For 11 crystals that contain niobium, the formation energy, density of states near the Fermi level and Fermi velocity were computed with PBE using Quantum ESPRESSO, and the results are collected in the following table.

```
crystal   structure  formation energy (eV/atom)  DOS within 0.2 eV of the Fermi level (states/eV per atom)  mean Fermi velocity (×10⁵ m/s)
NbGe2Sn        P3m1                        0.51                                                        0.7                             2.9
NbV            Cmmm                        0.07                                                        1.6                             4.0
NbRu2Mo        P4mm                        0.05                                                        1.2                             2.8
TaNbAl2     Heusler                        0.03                                                        1.1                             4.0
YHfNbAl        Pmm2                        0.00                                                        1.2                             2.7
NbCoRuMo       Pmmm                       −0.01                                                        1.1                             4.3
TaNbC2         Pmm2                       −0.22                                                        0.8                             3.4
TaNbCN         P3m1                       −0.73                                                        0.5                             3.6
NbVCS           R3m                       −0.75                                                        0.6                             3.2
NbAlN2         P3m1                       −0.87                                                        0.4                             3.0
ZrNbCN          R3m                       −1.12                                                        0.3                             6.4
```

Of the crystals listed, NbGe2Sn has the highest formation energy, 0.51 eV/atom, and ZrNbCN has the lowest formation energy, −1.12 eV/atom. A broad positive relation between density of states near the Fermi level and formation energy is observed: a higher density of states near the Fermi level mostly goes with a higher formation energy. This does not hold for YHfNbAl compared with NbGe2Sn. With a higher density of states near the Fermi level, 1.2 states/eV per atom versus 0.7 states/eV per atom, YHfNbAl nonetheless has a lower formation energy, 0.00 eV/atom versus 0.51 eV/atom. The mean formation energy is −0.91 eV/atom among the 3 crystals that contain nitrogen and −0.04 eV/atom among those that do not.